Runs with PBEsol in Quantum ESPRESSO 7.5 give the surface energy and ionisation energy of 10 films with (110) faces shown below.

| crystal | crystal structure | film | surface energy (J/m²) | ionisation energy (eV) |
|---|---|---|---|---|
| BaLi4N2(110) | I4_1/amd | 6.8 Å | 1.099 | 1.93 |
| BaLi4P2(110) | I4_1/amd | 6.6 Å | 0.652 | 3.26 |
| Sc2AlGaN4(110) | P4/mmm | 10.8 Å | 1.076 | 3.82 |
| CaGeN2(110) | I-42d | 5.7 Å | 1.423 | 4.40 |
| AlSb(110) | zinc blende | 19.6 Å | 0.642 | 4.85 |
| CuBS2(110) | I-42d | 3.5 Å | 0.335 | 5.88 |
| TaCrO4(110) | I4_1md | 9.3 Å | 1.330 | 5.98 |
| NaBr(110) | rock salt | 4.2 Å | 0.251 | 6.20 |
| SnO2(110) | rutile | 10.1 Å | 1.208 | 7.30 |
| SiGeO4(110) | C222_1 | 10.0 Å | 1.034 | 8.06 |

The surface energy ranges from 0.251 J/m² for NaBr(110) to 1.423 J/m² for CaGeN2(110). The table shows no consistent connection between surface energy and ionisation energy. The 3 crystals that contain nitrogen have a mean surface energy of 1.199 J/m², the rest 0.779 J/m².